### Crystals of three elements: band gap and effective electron mass

For 8 crystals of three elements we calculated the band gap and effective electron mass with PBE, using Quantum ESPRESSO 7.5. The results are collected in the table below. The mean atomic mass given in the table is derived from the composition alone and is not a result of the calculations.

```
crystal	structure	band gap (eV)	mean atomic mass (u)	electron mass (mₑ)
Ga5As4P	I-4m2	0.4	67.9	0.03
B2PN	P-4m2	0.5	16.7	0.29
TiPtSi	half-Heusler	0.9	90.3	0.53
MgZn6Se7	R3m	1.2	69.2	0.10
K2NiF6	Fm-3m	1.7	27.9	2.89
ScGa3O6	P-3m1	2.2	35.0	0.29
MgHfO3	Cmce	3.3	50.2	0.54
CaCdF4	R-3m	4.2	38.1	0.56
```

Crystals with a larger band gap generally have a larger effective electron mass as well. This tendency is not without exceptions. MgHfO3 has a larger band gap than K2NiF6 (3.3 eV against 1.7 eV), yet its effective electron mass is smaller (0.54 mₑ against 2.89 mₑ). The largest band gap in the table is that of CaCdF4 (4.2 eV), and the smallest is that of Ga5As4P (0.4 eV).